For this exercise, 6 films that contain lead were calculated with WC in SIESTA, and the table gives their band gap, ionisation energy and electron affinity. A relaxation with PBE preceded these calculations and provided the crystal structures.

```
crystal,crystal structure,film,band gap (eV),ionisation energy (eV),electron affinity (eV)
CsPbI3(010),Pnma,9.8 Å,2.8,5.6,2.8
Pb3SeS2(100),Imm2,8.6 Å,1.2,4.7,3.5
BaPbSeS(11-20),R3m,9.0 Å,2.0,3.8,1.9
Sn2Pb3SeS4(11-20),R3m,8.5 Å,1.1,4.4,3.3
PbSe(110),rock salt,8.8 Å,1.1,4.6,3.5
K2SiPbTe4(010),C2/m,8.4 Å,1.3,4.3,3.0
```

If we order the crystals by band gap, the electron affinity mostly falls along the list. Not every pair follows this. Although Pb3SeS2(100) has a larger band gap than Sn2Pb3SeS4(11-20) (1.2 eV against 1.1 eV), its electron affinity is larger (3.5 eV against 3.3 eV).